**Worked example: minimum direct gap, electron affinity, ionisation energy and surface energy for films with (10-10) faces**

This exercise uses calculated data for 8 films with (10-10) faces. The table gives minimum direct gap, electron affinity, ionisation energy and surface energy, obtained with PBEsol in Quantum ESPRESSO.

```
crystal,crystal structure,film,minimum direct gap (eV),electron affinity (eV),ionisation energy (eV),surface energy (J/m²)
Li6SbAs(10-10),R-3m,3.9 Å,0.253,2.197,2.45,0.7
HgTe(10-10),P3_121,14.3 Å,0.281,4.617,4.90,0.3
BaP2C(10-10),R-3m,7.5 Å,1.038,3.438,4.47,0.1
AlGa3In2N6(10-10),P31m,9.9 Å,1.219,4.243,5.46,1.6
Mg2ZnO3(10-10),P-3m1,5.2 Å,1.319,4.271,5.59,2.3
AlInO3(10-10),P6_3/mmc,11.3 Å,1.460,4.284,5.63,1.1
Cs3RbI2Br2(10-10),R-3m,7.4 Å,2.932,1.777,4.71,0.2
Li2ZrF6(10-10),P-31m,12.9 Å,6.784,2.015,8.80,0.3
```

For Li2ZrF6(10-10) the minimum direct gap is 6.784 eV, the largest value in the table. For Li6SbAs(10-10) it is 0.253 eV, the smallest value. Next we compare the minimum direct gap with the ionisation energy. Crystals with a larger minimum direct gap mostly have a higher ionisation energy as well. An exception to the trend: Cs3RbI2Br2(10-10) has a larger minimum direct gap than AlGa3In2N6(10-10) (2.932 eV against 1.219 eV), but a lower ionisation energy (4.71 eV against 5.46 eV).